Calculated values: density of states near the Fermi level and Fermi velocity of crystals of three elements

Calculation setup: HSE06, code unnamed. The table gives density of states near the Fermi level and Fermi velocity for 18 crystals of three elements. Geometries come from an earlier relaxation with r2SCAN.

| crystal | DOS within 0.2 eV of the Fermi level (states/eV per atom) | mean Fermi velocity (×10⁵ m/s) |
|---|---|---|
| InAuPd2 (P4/mmm) | 0.170 | 7.05 |
| Sc2GeS (R-3m) | 0.175 | 6.20 |
| Zn2CuAg (P4/mmm) | 0.197 | 13.92 |
| LuZrN2 (R-3m) | 0.207 | 9.21 |
| MoGeO2 (R-3m) | 0.262 | 6.83 |
| MgTaPt2 (P4/mmm) | 0.278 | 8.16 |
| Sc2PSe (R-3m) | 0.318 | 6.71 |
| AlNiCu2 (P4/mmm) | 0.321 | 8.08 |
| Ti2AlN (R3m) | 0.331 | 4.85 |
| HfNbN2 (Pmm2) | 0.433 | 3.90 |
| Sc2ZnGa (P4/mmm) | 0.450 | 5.16 |
| InSnBi (I4mm) | 0.460 | 11.68 |
| NiCu2Pt (P4/mmm) | 0.468 | 6.05 |
| TiTaRu2 (Heusler) | 0.525 | 4.34 |
| NbPtRh2 (P4/mmm) | 0.560 | 4.32 |
| AlCuRh2 (P4/mmm) | 0.566 | 4.46 |
| Ti2CuMo (Heusler) | 0.626 | 4.17 |
| NbCu2Pt (P4/mmm) | 0.755 | 4.62 |

- The Fermi velocity of Zn2CuAg is the highest in the set (13.92 ×10⁵ m/s), and that of HfNbN2 is the lowest (3.90 ×10⁵ m/s).
- Sorting by Fermi velocity roughly reverses the order by density of states near the Fermi level, with a higher Fermi velocity usually meaning a lower density of states near the Fermi level.
- Compare InSnBi with Sc2GeS: Fermi velocity 11.68 ×10⁵ m/s against 6.20 ×10⁵ m/s, so InSnBi has the higher Fermi velocity. Its density of states near the Fermi level, 0.460 states/eV per atom, is still higher than the 0.175 states/eV per atom of Sc2GeS.
- Another case of this kind concerns NbCu2Pt and HfNbN2. Of the two, NbCu2Pt has the higher Fermi velocity, 4.62 ×10⁵ m/s as opposed to 3.90 ×10⁵ m/s, whereas its density of states near the Fermi level is higher: 0.755 states/eV per atom against 0.433 states/eV per atom for HfNbN2.